For 10 nickel-doped crystals I have computed the maximum atomic spin moment and density of states near the Fermi level with PBEsol, using VASP 6.6.1. The results are collected in the table below.

```
crystal,crystal structure,defect,max. spin moment of an atom (μB),DOS within 0.4 eV of the Fermi level (states/eV per atom)
Ba2FeWO6,Fm-3m,"Ni-doped, cell of 40 atoms",3.67,0.27
Co5Pd,R32,"Ni-doped, cell of 24 atoms",1.71,0.95
Al4Co2AgRu,R-3m,"Ni-doped, cell of 32 atoms",0.44,0.51
SrMnCoAs2,I-4m2,"Ni-doped, cell of 25 atoms",1.15,0.70
Fe3Ge,P6_3/mmc,"Ni-doped, cell of 24 atoms",2.12,0.88
Al3CoPtRu,P4mm,"Ni-doped, cell of 24 atoms",0.49,0.38
MnCu2SnS4,I-42m,"Ni-doped, cell of 32 atoms",3.87,0.27
Fe2B,I4/mcm,"Ni-doped, cell of 24 atoms",1.87,0.85
FePd,R-3m,"Ni-doped, cell of 32 atoms",2.88,0.94
HfCo2Sn,Heusler,"Ni-doped, cell of 32 atoms",1.02,0.59
```

Between density of states near the Fermi level and maximum atomic spin moment the table shows no evident connection.